Density, mean nearest-neighbour distance and lattice parameter c of crystals of space group R-3c

The values in the following table are the density, mean nearest-neighbour distance and lattice parameter c of 6 crystals of space group R-3c. I obtained them from PBE+D4 calculations carried out in CP2K. Of the quantities listed, only the mean atomic mass is not a calculated value, because it is given by the formula.

```
crystal,density (g/cm³),mean nearest-neighbour distance (Å),mean atomic mass (u),c (Å)
LiNO3,2.322,1.4507,13.8,15.26
MgCO3,2.902,1.4670,16.9,15.16
KNaBr3,3.104,2.9673,60.4,16.15
KLiBr3,3.386,2.8068,57.1,16.06
Al2O3,3.952,1.8618,20.4,13.02
KHgBr3,4.866,2.9098,95.9,18.17
```

On the whole, the mean atomic mass is higher where the lattice parameter c is larger. Compare LiNO3 and Al2O3. Although the lattice parameter c of LiNO3 (15.26 Å) is larger than that of Al2O3 (13.02 Å), the mean atomic mass of LiNO3 (13.8 u) is lower than that of Al2O3 (20.4 u). The lattice parameter c ranges from 13.02 Å for Al2O3 to 18.17 Å for KHgBr3. Averaged over the 3 crystals that contain potassium, the lattice parameter c comes to 16.79 Å, against 14.48 Å for the rest.